## Change in volume per atom, distance to the site's neighbours and substitution energy across point defects in crystals that contain nickel

What the table holds is the change in volume per atom, distance to the site's neighbours and substitution energy of 11 point defects in crystals that contain nickel, and every value comes from a PBEsol calculation run in Quantum ESPRESSO 7.5.

| crystal | crystal structure | defect | change in volume (%) | mean distance to neighbours (Å) | substitution energy (eV) |
|---|---|---|---|---|---|
| YNbNi2Sn2 | R3m | Ba-doped, cell of 24 atoms | 3.85 | 3.0964 | 2.6 |
| KNiF3 | cubic perovskite | Tl-doped, cell of 30 atoms | 0.95 | 2.8536 | 2.5 |
| CoNiSi4 | P4/mmm | In-doped, −1% biaxial strain in the (001) plane, cell of 24 atoms | 2.48 | 2.4320 | 1.9 |
| Ni3Si | Cu3Au type | Ag-doped, cell of 32 atoms | 2.06 | 2.5354 | 1.8 |
| NiSi3P4 | Fmm2 | Tl-doped, +0.75% biaxial strain in the (110) plane, cell of 32 atoms | 1.37 | 2.5143 | 1.7 |
| CoNiB2 | C2/m | Cu-doped, cell of 24 atoms | 0.69 | 2.1765 | 1.2 |
| CoNiSi2 | Pmmm | Pt-doped, −3.6% biaxial strain in the (100) plane, cell of 32 atoms | 3.03 | 2.6622 | 1.0 |
| NiSi2 | Immm | In-doped, +2% biaxial strain in the (110) plane, cell of 24 atoms | 1.60 | 2.4724 | 0.9 |
| ScNi2 | cubic Laves | Co-doped, cell of 24 atoms | −0.05 | 2.3974 | 0.4 |
| LaZnNi | P-62m | Cu-doped, cell of 27 atoms | 0.61 | 2.5602 | 0.3 |
| ZrZnNi4 | F-43m | Hf-doped, cell of 24 atoms | −0.35 | 2.7891 | 0.0 |

- On the whole, substitution energy and change in volume per atom go up together, in the sense that crystals whose substitution energy is higher mostly have a larger change in volume per atom.
- Not every pair fits. With 2.5 eV, Tl-doped KNiF3 has a higher substitution energy than Pt-doped CoNiSi2 (1.0 eV), and still its change in volume per atom of 0.95 % is smaller than that of Pt-doped CoNiSi2, 3.03 %.
- Of all the crystals here, Ba-doped YNbNi2Sn2 gives the highest substitution energy, 2.6 eV, and Hf-doped ZrZnNi4 the lowest substitution energy, 0.0 eV.

Energies of the defects are for atoms exchanged with the pure elements, and the defects are neutral.